# Computed data for crystals with the rock-salt structure: lattice parameter a, maximum zone-centre phonon frequency without LO shift and Fermi velocity

We calculated the lattice parameter a, maximum zone-centre phonon frequency without LO shift and Fermi velocity of 7 crystals with the rock-salt structure with r2SCAN+SOC in the unnamed plane-wave code. The table collects the results.

| crystal | a (Å) | max. phonon at Γ, no LO shift (cm⁻¹) | mean Fermi velocity (×10⁵ m/s) |
|---|---|---|---|
| TiN | 4.2326 | 523.15 | 7.306 |
| ScTe | 5.8864 | 199.28 | 5.599 |
| ScS | 5.2094 | 315.81 | 7.468 |
| ZrN | 4.5861 | 487.97 | 10.389 |
| ScBi | 6.0004 | 187.56 | 6.154 |
| ScSe | 5.4612 | 237.58 | 6.602 |
| HfN | 4.5234 | 492.09 | 11.004 |

In the table, the largest lattice parameter a belongs to ScBi (6.0004 Å) and the smallest lattice parameter a to TiN (4.2326 Å). Sorted by maximum zone-centre phonon frequency without LO shift, the crystals appear in precisely the opposite order to that by lattice parameter a. For ScS 5.2094 Å, ScSe 5.4612 Å, ScTe 5.8864 Å, where only one element changes down a group, each step increases the lattice parameter a.